This table collects 7 crystals of the CdI2 type together with their elastic constant C44, band gap and density. The values come from calculations with vdW-DF-C09, run in SIESTA.

| crystal | C44 (GPa) | band gap (eV) | density (g/cm³) |
|---|---|---|---|
| ZrS2 | 16.7 | 0.55 | 3.96 |
| TiS2 | 21.1 | 0.00 | 3.41 |
| MgCl2 | 8.9 | 5.54 | 2.40 |
| VS2 | 25.2 | 0.00 | 3.92 |
| PtTe2 | 30.3 | 0.00 | 9.96 |
| CdCl2 | 9.1 | 3.55 | 4.23 |
| PtSe2 | 36.1 | 0.00 | 9.52 |

Of all the crystals in the table, PtSe2 has the highest elastic constant C44, 36.1 GPa, and MgCl2 has the lowest, 8.9 GPa. As a general tendency, the elastic constant C44 is lower where the band gap is larger.